Crystals that contain aluminium: maximum atomic spin moments

The table below lists maximum atomic spin moments for 14 crystals that contain aluminium, calculated with r2SCAN in VASP. The crystal structures had been relaxed beforehand with a different method, PBE+U. The column for mean atomic mass is obtained from the formula of each crystal and not from the calculations.

```
crystal       structure  max. spin moment of an atom (μB)  mean atomic mass (u)
Na4Al2CoO6         Pnnm                              2.70                  23.1
MnAl3GaO7          Cmme                              4.67                  26.5
K2AlNiF7           Imma                              1.78                  27.0
Al2GaCoO6            R3                              0.00                  27.9
VAl2Co3O8          R-3m                              1.35                  29.3
SrMn2Al2O7         C2/c                              3.71                  30.3
Mn3Al2Ge4O14       P321                              4.61                  31.9
VAlCo3O6             Cm                              2.56                  31.9
SrAl2Ni2O6       I4/mcm                              1.67                  32.3
Y2Al2Co2O9         Pbam                              2.86                  32.9
VZn3AlO6             Cm                              1.85                  33.6
MnAlAgF6         P4_2nm                              4.64                  33.8
Mn2Al2Sb2O9        Pbam                              3.81                  36.8
Al2Ni2Sb2O9        Pbam                              1.41                  37.3
```

A plot of the maximum atomic spin moment against the mean atomic mass for these crystals would show no clear trend. Of all entries, MnAl3GaO7 has the largest maximum atomic spin moment (4.67 μB) and Al2GaCoO6 the smallest (0.00 μB).

A mean maximum atomic spin moment of 4.29 μB is found for the 5 crystals that contain manganese, and one of 1.80 μB for the others. A nearly equal mean atomic mass (26.5 u for MnAl3GaO7, 27.0 u for K2AlNiF7) does not bring an equal maximum atomic spin moment here: the values are 4.67 μB and 1.78 μB. Whether each of these crystals can actually be prepared is not established by such calculations. Some are known only as computed structures.